In the table, 8 crystals of space group R3m are given with their density, band gap and mean nearest-neighbour distance, which were obtained from LDA calculations in Quantum ESPRESSO. No calculation is needed for the mean atomic mass, which is given by the formula.

| crystal | density (g/cm³) | band gap (eV) | mean atomic mass (u) | mean nearest-neighbour distance (Å) |
|---|---|---|---|---|
| Si3Ge | 3.222 | 0.40 | 39 | 2.347 |
| MgSe | 3.385 | 2.54 | 52 | 2.542 |
| TiNbC | 6.484 | 0.00 | 51 | 2.105 |
| NbTeS | 6.514 | 0.00 | 84 | 2.554 |
| TaS2 | 7.465 | 0.00 | 82 | 2.444 |
| WS2 | 8.056 | 0.83 | 83 | 2.389 |
| WSe2 | 9.706 | 0.87 | 114 | 2.511 |
| WO2 | 10.812 | 0.99 | 72 | 2.025 |

The band gap does not follow a single direction down the group (WO2 0.99 eV, WS2 0.83 eV, WSe2 0.87 eV). When the band gap and the density are compared across the table, no consistent relation is found.